Crystals of 6 elements, computed band gaps

Calculated values of band gaps for 13 crystals of 6 elements follow. Method: HSE06@PBE. Program: GPAW 26.7.0. The crystal structures were relaxed beforehand with PBEsol. Mean atomic mass is taken from the formula, not from the calculations.

| crystal | mean atomic mass (u) | band gap (eV) |
|---|---|---|
| NaCa2LiSi2H2O8 (P1) | 18.5 | 6.555 |
| Li4H8IBr2ClO4 (Pm) | 21.1 | 5.320 |
| Li4H8I2BrClO4 (Pm) | 23.4 | 5.218 |
| Ba2C2S2IN2Cl (Pm) | 55.3 | 5.198 |
| BaPbC2S2N2Cl2 (Pm) | 53.2 | 3.811 |
| Rb2ZnCdH4I6O2 (P1) | 71.6 | 3.735 |
| BaCdC2S2N2Cl2 (Pm) | 43.7 | 3.602 |
| BaSnC2S2N2Cl2 (Pm) | 44.3 | 3.389 |
| CsKAg4IBrCl4 (Pm) | 79.3 | 3.379 |
| CsKAgBiI2Br4 (I-4m2) | 106.2 | 1.642 |
| CsKAgBiI4Br2 (I-4m2) | 115.6 | 1.474 |
| CsKAgBiI5Br (Imm2) | 120.3 | 1.386 |
| Al2GaInSbAsP2 (Pm) | 62.1 | 0.942 |

A larger band gap mostly goes with a lower mean atomic mass in this table. Ba2C2S2IN2Cl has a larger band gap than BaCdC2S2N2Cl2 (5.198 eV against 3.602 eV). Its mean atomic mass is nevertheless higher: 55.3 u against 43.7 u. Averaged over the 3 crystals that contain lithium, the band gap is 5.698 eV. Averaged over the others, it is 2.856 eV. Whether each crystal can actually be made is not settled by these calculations. Some are known only on paper.